Crystals that contain aluminium: minimum direct gaps

Calculations with PBE in CP2K gave the minimum direct gaps of 7 crystals that contain aluminium. The table shows the results. These calculations start from structures relaxed beforehand with PBEsol. The mean atomic mass comes from the chemical formula, not from the calculations.

```
crystal           minimum direct gap (eV)  mean atomic mass (u)
Ga3AlN4 (P3m1)                       2.16                 36.52
Al2Ga3P5 (R3m)                       1.86                 41.80
AlGaCu2O4 (Pnnm)                     1.32                 35.97
YAlN2 (Pm)                           1.00                 35.98
AlGa2As3 (Imm2)                      0.85                 65.20
Sr3AlN3 (P6_3/m)                     0.67                 47.41
InAlSb2 (R3m)                        0.47                 96.33
```

In most cases, a larger minimum direct gap comes with a lower mean atomic mass. Ga3AlN4 and AlGaCu2O4 break the pattern. The minimum direct gap is 2.16 eV for Ga3AlN4 and 1.32 eV for AlGaCu2O4. The mean atomic mass is 36.52 u for Ga3AlN4 and 35.97 u for AlGaCu2O4, so that of Ga3AlN4 is higher. Al2Ga3P5 likewise goes against the tendency when set beside YAlN2. Its minimum direct gap of 1.86 eV exceeds the 1.00 eV of YAlN2. However, the mean atomic mass of Al2Ga3P5 is higher: 41.80 u, against 35.98 u for YAlN2. Ga3AlN4 has the largest minimum direct gap in the table, 2.16 eV. InAlSb2 has the smallest, 0.47 eV.